### Computed volume per atom, band gap and effective hole mass of crystals that contain aluminium

The table contains 9 crystals that contain aluminium together with their volume per atom, band gap and effective hole mass, which were calculated with rev-vdW-DF2 in VASP.

```
crystal    structure  volume per atom (Å³)  band gap (eV)  hole mass (mₑ)
GaAlN2           R3m                11.070           2.62           0.504
AlGa2B3N6         R3                11.413           2.21           1.174
Al6Se5S           Cm                24.555           1.19           0.426
AlSe           P-6m2                25.080           1.19           0.397
InAlN2          P3m1                12.257           0.61           0.761
AlB3PN3        P-6m2                13.077           0.39           0.551
AlB3As2N2       Pmm2                13.631           0.35           0.306
AlInTeSe        P3m1                30.475           0.34           0.325
YAlBN3          P3m1                10.667           0.32           2.293
```

When the crystals were compared, those with a larger volume per atom mostly had a smaller effective hole mass. This did not hold for AlSe and AlB3As2N2. The volume per atom of AlSe was larger, 25.080 Å³ against 13.631 Å³, yet its effective hole mass was larger, 0.397 mₑ against 0.306 mₑ. YAlBN3 came out with the largest effective hole mass, 2.293 mₑ, and AlB3As2N2 with the smallest effective hole mass, 0.306 mₑ.

Whether each of these crystals can be made was not shown by these calculations, and a few of them exist only on paper.